**The ionisation energy, minimum direct gap and surface energy relative to the bulk and H2 of films with (100) faces**

The values in the table below are the ionisation energy, minimum direct gap and surface energy relative to the bulk and H2 of 6 films with (100) faces, calculated with r2SCAN using VASP 6.6.1.

| crystal | crystal structure | film | ionisation energy (eV) | minimum direct gap (eV) | surface energy against bulk and H2 (J/m²) |
|---|---|---|---|---|---|
| SiGe(100) | Iba2 | 10.2 Å, H-capped | 4.299 | 0.43 | 0.13 |
| Si3GeSn2(100) | Imm2 | 8.2 Å, H-capped | 4.547 | 0.83 | 0.16 |
| SiGe2(100) | C2/m | 17.8 Å, H-capped | 4.442 | 1.09 | 0.26 |
| GeSn(100) | Pmna | 6.4 Å, H-capped | 4.747 | 1.39 | 0.34 |
| Si2Ge3Sn(100) | Pmn2_1 | 6.1 Å, H-capped | 4.843 | 1.68 | 0.24 |
| SiGe4(100) | C2/m | 5.7 Å, H-capped | 5.121 | 2.10 | 0.46 |

The largest minimum direct gap belongs to SiGe4(100) and the smallest minimum direct gap belongs to SiGe(100), with values of 2.10 eV and 0.43 eV. The ionisation energy and the minimum direct gap broadly go together here, so that a higher ionisation energy usually comes with a larger minimum direct gap. Si3GeSn2(100) and SiGe2(100) go against the trend. With an ionisation energy of 4.547 eV, Si3GeSn2(100) lies above SiGe2(100) at 4.442 eV, while its minimum direct gap is smaller, at 0.83 eV against 1.09 eV.